### Crystals of space group C2: mean nearest-neighbour distance and band gap

The following table gives calculated values of mean nearest-neighbour distance and band gap for 11 crystals of space group C2. All calculations used PBEsol and were run in VASP.

```
crystal      mean nearest-neighbour distance (Å)  band gap (eV)
HfTi3Si4Ge4                                2.568            0.0
Fe2Se2S                                    2.266            0.0
SnO2                                       1.948            2.3
Cu2SeO                                     2.063            0.0
Al3BiO6                                    1.775            3.5
KInP2O7                                    1.700            4.0
Al5BO                                      1.966            0.0
In2Au2Te3S                                 2.550            0.0
HfSi3Pb2N8                                 1.813            0.2
TiVSi3Ge                                   2.508            0.0
AlGaAsP                                    2.394            1.1
```

The largest mean nearest-neighbour distance in the table belongs to HfTi3Si4Ge4, with 2.568 Å. The smallest belongs to KInP2O7, with 1.700 Å. As a rule, though not without exception, a crystal with a larger mean nearest-neighbour distance has a smaller band gap. The trend does not hold for every pair. AlGaAsP has the larger mean nearest-neighbour distance (2.394 Å against 1.966 Å), yet its band gap is larger than that of Al5BO (1.1 eV against 0.0 eV). Although the mean nearest-neighbour distance of SnO2 (1.948 Å) nearly equals that of Al5BO (1.966 Å), the band gap differs clearly, 2.3 eV for SnO2 and 0.0 eV for Al5BO.